Calculations with PET-OMat-S in UPET were carried out for 12 crystals of space group P-42_1m. The table gives the resulting mean nearest-neighbour distance and density. Mean atomic masses are included for reference. They follow from the formula and are not outputs of the calculations.

| crystal | mean atomic mass (u) | mean nearest-neighbour distance (Å) | density (g/cm³) |
|---|---|---|---|
| Au3Se2 | 149.77 | 2.6270 | 10.67 |
| HfTaO4 | 70.57 | 2.0461 | 9.47 |
| MgTaNbO6 | 43.79 | 2.0093 | 6.15 |
| GaAgTe2 | 108.20 | 2.8327 | 6.70 |
| Cu3Se2 | 69.72 | 2.4549 | 6.55 |
| BaLi2SnSe4 | 73.23 | 2.6623 | 3.96 |
| Ag3Se2 | 96.31 | 2.6616 | 6.74 |
| HfTiO4 | 48.39 | 1.9879 | 6.87 |
| AlAsO4 | 27.65 | 1.8424 | 4.89 |
| NbAlO4 | 30.65 | 1.9027 | 4.58 |
| AgInTe2 | 119.47 | 2.9007 | 6.64 |
| AlAgTe2 | 97.51 | 2.7942 | 6.17 |

The mean nearest-neighbour distance ranges from 1.8424 Å for AlAsO4 to 2.9007 Å for AgInTe2. In general, the mean atomic mass is higher where the mean nearest-neighbour distance is larger, with some exceptions. The tendency does not hold for AlAgTe2 and Au3Se2: with 2.7942 Å the mean nearest-neighbour distance of AlAgTe2 is larger than the 2.6270 Å of Au3Se2, while the mean atomic mass of AlAgTe2, 97.51 u, is lower than that of Au3Se2, 149.77 u. Along the series Cu3Se2 2.4549 Å, Ag3Se2 2.6616 Å, Au3Se2 2.6270 Å, in which a single element is exchanged for the one below it in its group, the mean nearest-neighbour distance shows no steady trend.